**Calculated elastic constant C13, maximum zone-centre phonon frequency without LO shift and mean nearest-neighbour distance for crystals of space group P3m1**

This brief covers 15 crystals of space group P3m1. The elastic constant C13, maximum zone-centre phonon frequency without LO shift and mean nearest-neighbour distance in the table come from my MACE-MPA-0 calculations in MACE. Caveat: calculations of this kind say nothing about whether all of these crystals can be made, and some have only been described on paper.

```
crystal,C13 (GPa),"max. phonon at Γ, no LO shift (cm⁻¹)",mean nearest-neighbour distance (Å)
TaNbSi,156.2,304.12,2.5604
HfTa3P2C2,175.2,416.26,2.3587
Ga4In4Sb3As5,27.2,232.24,2.6214
CaZn3O4,79.1,544.63,2.0322
CuAgIrMo,90.5,197.16,2.6931
MgHg2Te3,20.6,234.66,2.8511
Zn4TeS3,34.5,303.47,2.3842
Co2Au4Pd3Sb3,79.8,246.41,2.6032
GaIn2Sb3,24.4,190.59,2.7758
Sr3SiSe,6.3,238.83,3.1195
HfMoN,170.1,435.46,2.1697
GaInBN3,87.9,1035.26,1.7921
ZrRuMo4N6,226.3,587.41,2.1783
Cd5HgTe6,20.2,145.36,2.8789
Ag2Pd7Sn3,83.6,160.86,2.7612
```

Where the elastic constant C13 is higher, the mean nearest-neighbour distance is usually smaller. Compare TaNbSi with CaZn3O4: TaNbSi has the higher elastic constant C13 (156.2 GPa versus 79.1 GPa), but a mean nearest-neighbour distance (2.5604 Å) that is larger than that of CaZn3O4 (2.0322 Å).

A second exception: HfTa3P2C2 has the higher elastic constant C13 (175.2 GPa against 87.9 GPa for GaInBN3), yet its mean nearest-neighbour distance is larger (2.3587 Å against 1.7921 Å). ZrRuMo4N6 has the highest elastic constant C13 here (226.3 GPa), while Sr3SiSe has the lowest (6.3 GPa).